Below are 8 crystals that contain hafnium. For each one the table gives the elastic constant C11, longitudinal speed of sound and density, as calculated with PET-MAD-S 1.6 in UPET.

```
crystal            C11 (GPa)  longitudinal speed of sound (km/s)  density (g/cm³)
Ba2HfSe4 (I4/mmm)       99.7                               3.751            5.859
HfAuGe (I4/mmm)        206.2                               3.869           13.751
HfNb2C (P6_3/mmc)      243.6                               4.814            9.675
ZrHfCN (P4/mmm)        399.4                               6.532            9.944
HfTiN2 (P4/mmm)        416.9                               6.545            9.863
Hf5C2N3 (R-3m)         418.9                               5.663           13.255
HfTaNb2N4 (P-6m2)      498.3                               6.551           11.514
Hf4C3N (Pm-3m)         517.4                               5.952           12.933
```

At the top end of the longitudinal speed of sound range sits HfTaNb2N4 with 6.551 km/s, and at the bottom end sits Ba2HfSe4 with 3.751 km/s. In most cases, the crystals with a higher longitudinal speed of sound also show a higher elastic constant C11. Exceptions exist. For ZrHfCN, the longitudinal speed of sound is 6.532 km/s and the elastic constant C11 399.4 GPa, for Hf5C2N3 they are 5.663 km/s and 418.9 GPa, so the longitudinal speed of sound of ZrHfCN is higher while its elastic constant C11 is lower. On average, the longitudinal speed of sound is 6.249 km/s for the 5 crystals that contain nitrogen, and 4.145 km/s for the others.